Mean nearest-neighbour distance, density of states near the Fermi level, formation energy and density of crystals that contain titanium

Using SIESTA with PBEsol, we calculated the mean nearest-neighbour distance, density of states near the Fermi level, formation energy and density of 6 crystals that contain titanium. The table summarises these values.

```
crystal	structure	mean nearest-neighbour distance (Å)	DOS within 0.2 eV of the Fermi level (states/eV per atom)	formation energy (eV/atom)	density (g/cm³)
TiTaNbN3	Imm2	2.136	0.411	-1.66	9.88
Ti3Ta2CN4	Cm	2.149	0.596	-1.41	9.30
Ti2GeSnS6	P4/mmm	2.524	0.365	-0.68	3.89
Ti2ZnPd	P4/mmm	2.693	1.053	-0.36	7.37
Ti3Sn	Pm-3n	2.675	1.650	-0.33	6.21
LaTiCoAu	Amm2	2.484	1.018	-0.10	9.65
```

The formation energy ranges from -1.66 eV/atom for TiTaNbN3 up to -0.10 eV/atom for LaTiCoAu. There is a general tendency for the density of states near the Fermi level to be higher in crystals whose formation energy is higher. Not every pair follows this. Although Ti2GeSnS6 has a higher formation energy than TiTaNbN3 (-0.68 eV/atom against -1.66 eV/atom), its density of states near the Fermi level is lower (0.365 states/eV per atom against 0.411 states/eV per atom).

Whether every one of these crystals can be made is not something these calculations can answer. Some exist only as calculated structures.